# Lattice parameter a and formation energy of crystals of space group P2_1 that contain oxygen

Values: lattice parameter a and formation energy of 8 crystals of space group P2_1 that contain oxygen, obtained from SevenNet-l3i5 calculations run in SevenNet. The mean atomic mass is not a calculated result but follows from the formula.

| crystal | a (Å) | formation energy (eV/atom) | mean atomic mass (u) |
|---|---|---|---|
| TiSiN2O | 5.6373 | -1.7509 | 23.99 |
| NbAlO4 | 4.9836 | -2.6233 | 30.65 |
| LuNbO4 | 5.2206 | -3.0519 | 55.31 |
| ZrTiO4 | 5.0643 | -3.1407 | 33.85 |
| YTaO4 | 5.2275 | -3.1658 | 55.64 |
| HfTiO4 | 5.0185 | -3.2492 | 48.39 |
| ZrHfO4 | 5.1830 | -3.4503 | 55.62 |
| ZrHf3O8 | 5.1917 | -3.4941 | 62.89 |

Here mean atomic mass and lattice parameter a vary without a clear connection. At the extremes of lattice parameter a stand TiSiN2O with 5.6373 Å and NbAlO4 with 4.9836 Å.